Reading a table of maximum gap near the Fermi level and maximum atomic spin moment for point defects in crystals that contain sulfur

Each row of the table is one of 6 point defects in crystals that contain sulfur, and the columns give the maximum gap near the Fermi level and maximum atomic spin moment. These values were obtained by calculation with PBEsol in Quantum ESPRESSO. Before these calculations, the crystal structures had been relaxed with a different method, PBE.

```
crystal,crystal structure,defect,max. gap near the Fermi level (eV),max. spin moment of an atom (μB)
Li4SeS,R-3m,"P-doped, cell of 24 atoms",2.092,0.359
RbLaS2,R-3m,"La-on-Rb antisite, −2% biaxial strain in the (0001) plane, cell of 28 atoms",2.127,0.010
GeSeS,Cc,25% Ga,1.379,0.222
CaS,I4/mmm,"H interstitial, −1.5% biaxial strain in the (001) plane, cell of 33 atoms",0.851,0.376
Ge2Se3S,C2,"Br-doped, +2% biaxial strain in the (100) plane, cell of 36 atoms",0.909,0.079
Mg2PbS3O12,P6_3/m,"H interstitial, cell of 37 atoms",2.867,0.702
```

It is worth checking whether maximum gap near the Fermi level and maximum atomic spin moment are related. In this table they show no clear connection. Scanning the maximum gap near the Fermi level column, you will find the largest value for the H interstitial in Mg2PbS3O12, at 2.867 eV, and the smallest for the H interstitial in CaS, at 0.851 eV. P-doped Li4SeS and the La-on-Rb antisite in RbLaS2 have nearly the same maximum gap near the Fermi level, 2.092 eV and 2.127 eV, but clearly different maximum atomic spin moment: 0.359 μB against 0.010 μB.